## Overview of work function and maximum atomic spin moment in films with (10-10) faces

This table collects 8 films with (10-10) faces. Their work function and maximum atomic spin moment were calculated with VASP 6.6.1 at the PBEsol level.

| crystal | crystal structure | film | work function (eV) | max. spin moment of an atom (μB) |
|---|---|---|---|---|
| CoRh(10-10) | NiAs type | 9.0 Å | 5.0 | 1.88 |
| CrPtTe4(10-10) | P-3m1 | 6.9 Å | 5.0 | 2.87 |
| TiCrSb2(10-10) | – | 14 Å, Sb at the surface | 4.8 | 2.87 |
| CrFeSb2(10-10) | P-3m1 | 3.4 Å | 4.8 | 3.23 |
| MnBi(10-10) | NiAs type | 11.0 Å | 4.3 | 3.52 |
| Ni(10-10) | hcp | 6.4 Å | 5.1 | 0.70 |
| CoPd(10-10) | R-3m | 5.3 Å | 4.8 | 1.98 |
| Co2Rh(10-10) | P-3m1 | 8.9 Å | 4.9 | 1.85 |

Looking at maximum atomic spin moment and work function side by side, most crystals with a larger maximum atomic spin moment show a smaller work function. The trend does not hold for CrPtTe4(10-10) and CoPd(10-10). CrPtTe4(10-10) has a larger maximum atomic spin moment than CoPd(10-10) (2.87 μB and 1.98 μB). Its work function of 5.0 eV is still larger than the 4.8 eV of CoPd(10-10). The largest work function in this set belongs to Ni(10-10) (5.1 eV). The smallest belongs to MnBi(10-10) (4.3 eV).